**Table of densities for crystals that contain phosphorus**

Using UPET 0.3.1, the densities of the 13 crystals that contain phosphorus collected in this table were computed with PET-OMAD-S. The column of mean atomic masses is derived from the formulas rather than computed.

| crystal | structure | mean atomic mass (u) | density (g/cm³) |
|---|---|---|---|
| Ga3Bi2P | Imm2 | 110 | 6.710 |
| BaSrHgP2 | P3m1 | 97 | 5.792 |
| AlIn7Sb5P3 | P3m1 | 96 | 5.267 |
| In6SbAs2P3 | P3m1 | 88 | 5.254 |
| Zn2CdHgP2Cl2 | Pmm2 | 72 | 4.924 |
| GaIn2P3 | Cm | 65 | 4.606 |
| GaB5As3P3 | P3m1 | 37 | 4.452 |
| AlInAsP | Cm | 62 | 4.292 |
| AlIn3P4 | P-43m | 62 | 4.275 |
| GeSn2P4 | P2_1/m | 62 | 3.912 |
| Al2GaInAsP3 | Ima2 | 51 | 3.813 |
| K5AuP2 | P6_3/mmc | 57 | 2.981 |
| Al2GaP3 | C222_1 | 36 | 2.946 |

Of all entries, Al2GaP3 has the lowest density at 2.946 g/cm³, whereas Ga3Bi2P reaches 6.710 g/cm³, the highest density listed. Crystals with a higher mean atomic mass tend to have a higher density as well. An exception is GeSn2P4: its mean atomic mass (62 u) is higher than that of GaB5As3P3 (37 u), yet its density, 3.912 g/cm³, is lower than that of GaB5As3P3 (4.452 g/cm³). Although its atoms are heavier, GeSn2P4 is the less dense of the two, because they take up more room, with a volume per atom of 26.314 Å³ against 13.721 Å³ for GaB5As3P3. Density is the mean atomic mass divided by the volume per atom, and here the difference in volume outweighs the difference in mass.

These calculations do not establish that all of the crystals can be made, and some of them exist only on paper.